### Comparing crystals of space group P-43m by band gap, transverse speed of sound and Young's modulus

For 7 crystals of space group P-43m, we calculated the band gap, transverse speed of sound and Young's modulus with GFN1-xTB, using tblite 0.8.0, and gathered the results in the table.

| crystal | band gap (eV) | transverse speed of sound (km/s) | Young's modulus (GPa) |
|---|---|---|---|
| Si3C5 | 1.980 | 7.44 | 420.4 |
| Si7Sn | 0.000 | 3.72 | 103.1 |
| SiGe3C4 | 2.993 | 4.79 | 284.7 |
| AlB3P4 | 0.508 | 5.37 | 190.7 |
| B4As3P | 1.431 | 5.18 | 305.1 |
| TaSi3Ge4 | 0.000 | 1.94 | 52.3 |
| Ge3C5 | 2.383 | 5.06 | 349.9 |

Split the table in two. The 3 crystals that contain carbon average 2.452 eV in band gap, the others 0.485 eV. Here band gap and Young's modulus go hand in hand. Where the band gap is larger, the Young's modulus is usually higher too. SiGe3C4 and Si3C5 go against this trend. SiGe3C4 has the larger band gap (2.993 eV against 1.980 eV), yet its Young's modulus is lower, at 284.7 GPa against 420.4 GPa.